Listed below are 9 crystals of space group P4_2/mmc together with their transverse speed of sound, shear modulus and longitudinal speed of sound. These quantities were computed with PET-OMat-S, and the calculations were run in UPET.

```
crystal  transverse speed of sound (km/s)  shear modulus (GPa)  longitudinal speed of sound (km/s)
MnAlCo2                             3.642                   95                                6.65
CuO                                 2.007                   24                                5.52
NiS                                 2.200                   23                                5.43
PdO                                 2.245                   40                                5.16
PdS                                 1.861                   21                                4.54
MnNi2Sb                             1.883                   30                                4.35
PtS                                 1.849                   34                                3.98
PdSe                                1.351                   12                                3.65
SnSe                                1.163                    7                                2.79
```

A higher longitudinal speed of sound is, for the most part, accompanied by a higher transverse speed of sound. A counterexample is provided by CuO and PdO. With a longitudinal speed of sound of 5.52 km/s, CuO exceeds the 5.16 km/s of PdO in this respect, yet its transverse speed of sound is lower: 2.007 km/s, as opposed to 2.245 km/s for PdO.